**Crystals of space group I4_1md compared by density, elastic constant C11 and maximum zone-centre phonon frequency without LO shift**

The table below gathers 6 crystals of space group I4_1md and gives their density, elastic constant C11 and maximum zone-centre phonon frequency without LO shift, all calculated with LDA in VASP.

| crystal | density (g/cm³) | C11 (GPa) | max. phonon at Γ, no LO shift (cm⁻¹) |
|---|---|---|---|
| NbAs | 8.25 | 305.3 | 269.1 |
| TaAs | 12.63 | 321.5 | 261.4 |
| NbP | 6.69 | 357.6 | 395.4 |
| TaP | 11.52 | 381.7 | 414.6 |
| SnSiO4 | 5.94 | 449.6 | 878.8 |
| NbN | 8.45 | 758.6 | 595.9 |

The elastic constant C11 spans a range from 305.3 GPa for NbAs up to 758.6 GPa for NbN. Broadly speaking, a higher maximum zone-centre phonon frequency without LO shift goes hand in hand with a higher elastic constant C11 in this table. NbAs and TaAs go against the tendency: NbAs has the higher maximum zone-centre phonon frequency without LO shift of the two (269.1 cm⁻¹ against 261.4 cm⁻¹), while its elastic constant C11 is lower (305.3 GPa against 321.5 GPa). The series NbN 758.6 GPa, NbP 357.6 GPa, NbAs 305.3 GPa shows how the elastic constant C11 decreases step by step as one element is swapped for its heavier group neighbours.